### Reading a table of mean nearest-neighbour distance, density of states near the Fermi level, formation energy and density for crystals that contain lanthanum

Each row of the table is one of 14 crystals that contain lanthanum, and the columns give the mean nearest-neighbour distance, density of states near the Fermi level, formation energy and density. These values were obtained by calculation with r2SCAN in GPAW 26.7.0.

```
crystal                    mean nearest-neighbour distance (Å)  DOS within 0.2 eV of the Fermi level (states/eV per atom)  formation energy (eV/atom)  density (g/cm³)
Li3La (Cu3Au type)                                       3.413                                                       1.34                        0.28             2.36
LaPd5 (P6/mmm)                                           2.761                                                       0.80                       −0.60            10.01
La2MgAu2Sn (P3m1)                                        2.934                                                       0.71                       −0.76             8.44
La2SnPbO6 (P4/mmm)                                       2.250                                                       0.63                       −2.04             7.63
La2Mg3Cd5 (Amm2)                                         2.929                                                       0.61                       −0.22             5.86
LaAl2 (P6/mmm)                                           2.890                                                       0.51                       −0.51             4.34
LaRh3B2 (P6/mmm)                                         2.391                                                       0.50                       −0.70             9.43
LaTiTeO2 (P4/mmm)                                        2.380                                                       0.42                       −2.02             6.16
LaTiSeO2 (P4/mmm)                                        2.287                                                       0.37                       −2.53             6.04
LaRhGe3 (I4mm)                                           2.590                                                       0.31                       −0.81             7.69
LaPd2As2 (I4/mmm)                                        2.691                                                       0.30                       −0.99             8.47
CsLaTa2O6 (Fm-3m)                                        2.209                                                       0.30                       −2.85             8.92
Li2LaAl (Heusler)                                        3.033                                                       0.28                       −0.21             3.47
LaMnO3 (cubic perovskite)                                2.118                                                       0.10                       −2.93             6.71
```

Scanning the formation energy column, you will find the largest value for Li3La, at 0.28 eV/atom, and the smallest for LaMnO3, at −2.93 eV/atom. There is a tendency here, though not a strict law. A larger mean nearest-neighbour distance generally goes with a higher formation energy. Not every pair follows this rule. La2MgAu2Sn has a larger mean nearest-neighbour distance than LaPd5 (2.934 Å against 2.761 Å), yet its formation energy is lower: −0.76 eV/atom against −0.60 eV/atom. For LaRh3B2, the mean nearest-neighbour distance is 2.391 Å and the formation energy is −0.70 eV/atom. For LaTiTeO2, the mean nearest-neighbour distance is 2.380 Å, close to that of LaRh3B2, but the formation energy is −2.02 eV/atom.